### Density of states near the Fermi level and work function of films that contain calcium: calculated values

For 11 films that contain calcium, I calculated the density of states near the Fermi level and work function with r2SCAN in VASP. The results are in the table below. For the structures themselves, I relied on an earlier relaxation with PBE.

```json
[
  {"crystal": "Ca3Cu2Cl2O4(101)", "crystal structure": "I4/mmm", "film": "7.6 Å", "DOS within 0.2 eV of the Fermi level (states/eV per atom)": 0.4, "work function (eV)": 5.412},
  {"crystal": "Ca3Mg2Al5Si5(11-20)", "crystal structure": "–", "film": "10 Å, Mg at the surface", "DOS within 0.2 eV of the Fermi level (states/eV per atom)": 0.4, "work function (eV)": 4.594},
  {"crystal": "CaAlSi(11-20)", "crystal structure": "P-6m2", "film": "16.8 Å", "DOS within 0.2 eV of the Fermi level (states/eV per atom)": 0.3, "work function (eV)": 4.245},
  {"crystal": "CaCu2Si2(100)", "crystal structure": "I4/mmm", "film": "8.1 Å", "DOS within 0.2 eV of the Fermi level (states/eV per atom)": 0.4, "work function (eV)": 4.170},
  {"crystal": "CaGa2(11-20)", "crystal structure": "P6/mmm", "film": "10.8 Å", "DOS within 0.2 eV of the Fermi level (states/eV per atom)": 0.7, "work function (eV)": 4.117},
  {"crystal": "CaPd2Ge2(100)", "crystal structure": "I4/mmm", "film": "4.4 Å", "DOS within 0.2 eV of the Fermi level (states/eV per atom)": 0.7, "work function (eV)": 4.071},
  {"crystal": "CaMnBi2(100)", "crystal structure": "P4/nmm", "film": "9.1 Å", "DOS within 0.2 eV of the Fermi level (states/eV per atom)": 0.5, "work function (eV)": 3.805},
  {"crystal": "Sr2Ca3Al5Si5(11-20)", "crystal structure": "–", "film": "10 Å, Sr at the surface", "DOS within 0.2 eV of the Fermi level (states/eV per atom)": 0.4, "work function (eV)": 3.743},
  {"crystal": "CaTiBePb2(100)", "crystal structure": "P4/nmm", "film": "9.0 Å", "DOS within 0.2 eV of the Fermi level (states/eV per atom)": 0.3, "work function (eV)": 3.461},
  {"crystal": "Ba2Ca3Al5Si5(11-20)", "crystal structure": "–", "film": "10 Å, Ba at the surface", "DOS within 0.2 eV of the Fermi level (states/eV per atom)": 0.4, "work function (eV)": 3.124},
  {"crystal": "Ca2N(11-20)", "crystal structure": "R-3m", "film": "5.4 Å", "DOS within 0.2 eV of the Fermi level (states/eV per atom)": 0.6, "work function (eV)": 2.380}
]
```

The density of states near the Fermi level does not follow the work function in any clear way here.